This table collects calculated minimum direct gaps for 14 crystals that contain oxygen. The calculations were carried out in SIESTA with BLYP. The geometries come from an earlier relaxation with PBEsol. The column for mean atomic mass follows from the formula alone and did not need any calculation.

```
crystal    structure  mean atomic mass (u)  minimum direct gap (eV)
Sc2O3          P-3m1                    28                    3.887
LaScTa2O8         Cm                    56                    3.751
ScInO3           R32                    42                    3.215
BaZrO3      P6_3/mmc                    55                    3.163
Ga2O3            R-3                    37                    2.909
TiO2        I4_1/amd                    27                    2.468
Sr4PtO6         R-3c                    58                    2.280
BaCaTi2O6      Fm-3m                    37                    1.885
GaInO3           R32                    47                    1.841
TiSnO4          R-3m                    38                    1.587
W2MoO9          Cmmm                    51                    0.974
ZrSO           I-4m2                    46                    0.765
GeSnO4          Cmmm                    43                    0.713
Ti2FeRuO6         R3                    35                    0.643
```

The minimum direct gap is largest for Sc2O3, at 3.887 eV, and smallest for Ti2FeRuO6, at 0.643 eV. No clear trend links the minimum direct gap to the mean atomic mass in this set of results. The 3 crystals that contain scandium have a mean minimum direct gap of 3.618 eV, whereas the others have a mean of 1.748 eV. The calculations say nothing about whether all these crystals can be made, and a number of them exist only on paper.